For 8 crystals that contain palladium I calculated volume per atom and density with PET-OMAD-S. The runs were done in UPET, and the results are in the table. Mean atomic mass is fixed by composition and is listed for reference, not as a result.

| crystal | structure | volume per atom (Å³) | mean atomic mass (u) | density (g/cm³) |
|---|---|---|---|---|
| CaPd2Ge2 | I4/mmm | 18.365 | 80 | 7.200 |
| In3Ni2Pd | Cmmm | 17.889 | 95 | 8.791 |
| NiPdGe2 | Pmn2_1 | 14.570 | 78 | 8.843 |
| PdPtSbP | P3m1 | 18.053 | 114 | 10.445 |
| PdRu | P-6m2 | 13.930 | 104 | 12.367 |
| PdRh | Pmmn | 14.001 | 105 | 12.413 |
| Pd6SnPb | Fm-3m | 16.066 | 121 | 12.460 |
| PdPt3Ge4 | Pm | 16.069 | 123 | 12.687 |

Density tends to follow mean atomic mass: the entries with a higher mean atomic mass mostly show a higher density. Compare CaPd2Ge2 with NiPdGe2: mean atomic mass 80 u against 78 u, so CaPd2Ge2 has the higher mean atomic mass. Its density, 7.200 g/cm³, is still lower than the 8.843 g/cm³ of NiPdGe2. Volume per atom: 18.365 Å³ for CaPd2Ge2, 14.570 Å³ for NiPdGe2. With density equal to mean atomic mass over volume per atom, this difference is what makes CaPd2Ge2 less dense, even though its atoms are heavier. Density ranges from 7.200 g/cm³ for CaPd2Ge2 to 12.687 g/cm³ for PdPt3Ge4.